Distance to the site's neighbours and change in volume per atom of point defects in crystals that contain copper

For 14 point defects in crystals that contain copper, I computed the distance to the site's neighbours and change in volume per atom with VASP at the r2SCAN level, and the results are collected in the following table.

```
crystal      crystal structure                      defect  mean distance to neighbours (Å)  change in volume (%)
CaCu5                   P6/mmm                    16.7% Ta                            3.019                 -2.32
Ta2Cu3Ag                  P3m1                       25% W                            2.797                 -1.55
LaCu2Ge2                I4/mmm                      25% Si                            2.398                 -1.46
CuIrGeS4                  Imma  Si-doped, cell of 28 atoms                            2.338                 -1.11
BaCu2O2               I4_1/amd                     12.5% H                            1.665                  0.34
GaInCuAgTe4                I-4                      20% Hg                            2.813                  0.69
CuCl               zinc blende  Br-doped, cell of 32 atoms                            2.445                  0.97
Li2CuP                P6_3/mmc  Cd-doped, cell of 32 atoms                            2.736                  1.65
SrCu2O3                   Cmmm                     16.7% F                            2.105                  2.02
CoCuSn2                  P-3m1                    16.7% Zn                            2.699                  2.13
ZnCu2GeS4                I-42m                    12.5% Cl                            2.539                  3.75
AlGaCu2O4                P-3m1  Sn-doped, cell of 32 atoms                            2.068                  4.07
CaCu2O2               I4_1/amd                    12.5% Co                            1.813                  4.57
MgCuP                     Pnma                      25% Se                            2.820                  6.67
```

Across this set, the distance to the site's neighbours gives no reliable indication of the change in volume per atom. The change in volume per atom is largest for MgCuP with 25% Se and smallest for CaCu5 with 16.7% Ta, with values of 6.67 % and -2.32 %.